### Computed values for crystals that contain sodium: entropy at 298 K, basal-plane thermal expansion coefficient at 300 K, Debye temperature and elastic constant C13

The following table contains the entropy at 298 K, basal-plane thermal expansion coefficient at 300 K, Debye temperature and elastic constant C13 of 7 crystals that contain sodium. None of the values are measured. They were obtained from calculations with PBEsol in VASP.

```json
[
  {"crystal": "NaAlSi", "structure": "P4/nmm", "entropy at 298 K (J/(K·mol of atoms))": 28.2, "basal-plane thermal expansion coefficient at 300 K (×10⁻⁶/K)": 16.9, "elastic Debye temperature (K)": 379.2, "C13 (GPa)": 20.02},
  {"crystal": "NaScSe2", "structure": "R-3m", "entropy at 298 K (J/(K·mol of atoms))": 34.7, "basal-plane thermal expansion coefficient at 300 K (×10⁻⁶/K)": 14.8, "elastic Debye temperature (K)": 311.9, "C13 (GPa)": 25.78},
  {"crystal": "NaTlO2", "structure": "R-3m", "entropy at 298 K (J/(K·mol of atoms))": 26.7, "basal-plane thermal expansion coefficient at 300 K (×10⁻⁶/K)": 12.8, "elastic Debye temperature (K)": 321.0, "C13 (GPa)": 44.61},
  {"crystal": "NaHg2", "structure": "P6/mmm", "entropy at 298 K (J/(K·mol of atoms))": 52.9, "basal-plane thermal expansion coefficient at 300 K (×10⁻⁶/K)": 21.4, "elastic Debye temperature (K)": 134.4, "C13 (GPa)": 17.18},
  {"crystal": "NaBiS2", "structure": "R-3m", "entropy at 298 K (J/(K·mol of atoms))": 36.6, "basal-plane thermal expansion coefficient at 300 K (×10⁻⁶/K)": 17.9, "elastic Debye temperature (K)": 259.3, "C13 (GPa)": 26.43},
  {"crystal": "NaYS2", "structure": "R-3m", "entropy at 298 K (J/(K·mol of atoms))": 30.3, "basal-plane thermal expansion coefficient at 300 K (×10⁻⁶/K)": 12.5, "elastic Debye temperature (K)": 364.6, "C13 (GPa)": 25.27},
  {"crystal": "NaSn", "structure": "P4/mmm", "entropy at 298 K (J/(K·mol of atoms))": 44.6, "basal-plane thermal expansion coefficient at 300 K (×10⁻⁶/K)": 30.8, "elastic Debye temperature (K)": 233.7, "C13 (GPa)": 15.94}
]
```

The Debye temperature ranges from 134.4 K for NaHg2 to 379.2 K for NaAlSi. Crystals with a higher entropy at 298 K tend to have a lower Debye temperature, although the relation is not strict. Not every pair follows this rule. With 28.2 J/(K·mol of atoms) against 26.7 J/(K·mol of atoms), NaAlSi has a higher entropy at 298 K than NaTlO2, but its Debye temperature is higher: 379.2 K compared with 321.0 K.